This entry records density, elastic constant C13 and elastic constant C11 of 20 crystals that contain carbon. The values were calculated with PET-OMat-S, using UPET.

```json
[
  {"crystal": "Ta2Si3C5", "structure": "R3m", "density (g/cm³)": 7.014, "C13 (GPa)": 100.95, "C11 (GPa)": 369.17},
  {"crystal": "In2CN", "structure": "R-3m", "density (g/cm³)": 7.823, "C13 (GPa)": 77.41, "C11 (GPa)": 242.38},
  {"crystal": "TaNbWC3", "structure": "I4mm", "density (g/cm³)": 12.362, "C13 (GPa)": 155.13, "C11 (GPa)": 544.64},
  {"crystal": "Hf3Al2W3C4", "structure": "P3m1", "density (g/cm³)": 12.124, "C13 (GPa)": 149.88, "C11 (GPa)": 332.55},
  {"crystal": "TiTa2WC2N2", "structure": "P3m1", "density (g/cm³)": 12.311, "C13 (GPa)": 226.70, "C11 (GPa)": 460.65},
  {"crystal": "NbV4C5", "structure": "I4/mmm", "density (g/cm³)": 6.174, "C13 (GPa)": 123.32, "C11 (GPa)": 522.46},
  {"crystal": "MgCdC2S6", "structure": "R-3", "density (g/cm³)": 2.962, "C13 (GPa)": 32.00, "C11 (GPa)": 90.77},
  {"crystal": "GeSn2C", "structure": "P-4m2", "density (g/cm³)": 5.904, "C13 (GPa)": 49.53, "C11 (GPa)": 104.01},
  {"crystal": "NbWC", "structure": "P3m1", "density (g/cm³)": 11.898, "C13 (GPa)": 173.30, "C11 (GPa)": 435.22},
  {"crystal": "Ta3W2C5", "structure": "R-3m", "density (g/cm³)": 14.742, "C13 (GPa)": 237.90, "C11 (GPa)": 549.44},
  {"crystal": "Ti6CrGeC4", "structure": "P-6m2", "density (g/cm³)": 5.202, "C13 (GPa)": 114.17, "C11 (GPa)": 344.86},
  {"crystal": "Ti4ZnGaC2", "structure": "P-6m2", "density (g/cm³)": 5.246, "C13 (GPa)": 54.53, "C11 (GPa)": 264.19},
  {"crystal": "HfNb3Mo2C3", "structure": "P3m1", "density (g/cm³)": 9.040, "C13 (GPa)": 132.74, "C11 (GPa)": 380.66},
  {"crystal": "In2CS", "structure": "R3m", "density (g/cm³)": 5.295, "C13 (GPa)": 27.75, "C11 (GPa)": 125.12},
  {"crystal": "VAlC2", "structure": "R-3m", "density (g/cm³)": 4.564, "C13 (GPa)": 143.52, "C11 (GPa)": 449.40},
  {"crystal": "NbInCS", "structure": "R3m", "density (g/cm³)": 5.861, "C13 (GPa)": 15.16, "C11 (GPa)": 177.45},
  {"crystal": "Nb2Cr2CN", "structure": "P4mm", "density (g/cm³)": 7.549, "C13 (GPa)": 145.13, "C11 (GPa)": 405.41},
  {"crystal": "ZrSiC2", "structure": "R3m", "density (g/cm³)": 4.388, "C13 (GPa)": 89.80, "C11 (GPa)": 262.41},
  {"crystal": "ZrVC2", "structure": "P4/mmm", "density (g/cm³)": 6.205, "C13 (GPa)": 107.03, "C11 (GPa)": 444.62},
  {"crystal": "Si6SnC7", "structure": "R3m", "density (g/cm³)": 3.907, "C13 (GPa)": 58.21, "C11 (GPa)": 401.97}
]
```

The density ranged from 2.962 g/cm³ for MgCdC2S6 to 14.742 g/cm³ for Ta3W2C5. On the whole, a higher density went with a higher elastic constant C13 in this table. In2CN and VAlC2 did not fit the tendency. In2CN had the higher density, 7.823 g/cm³ against 4.564 g/cm³, and still the lower elastic constant C13, 77.41 GPa against 143.52 GPa. Another exception was found for NbInCS and ZrSiC2. The density of NbInCS was higher (5.861 g/cm³ against 4.388 g/cm³ for ZrSiC2), but its elastic constant C13 of 15.16 GPa was lower than the 89.80 GPa of ZrSiC2. Crystals that contain tungsten, 5 in all, averaged 12.687 g/cm³ in density, against 5.809 g/cm³ for the remaining ones.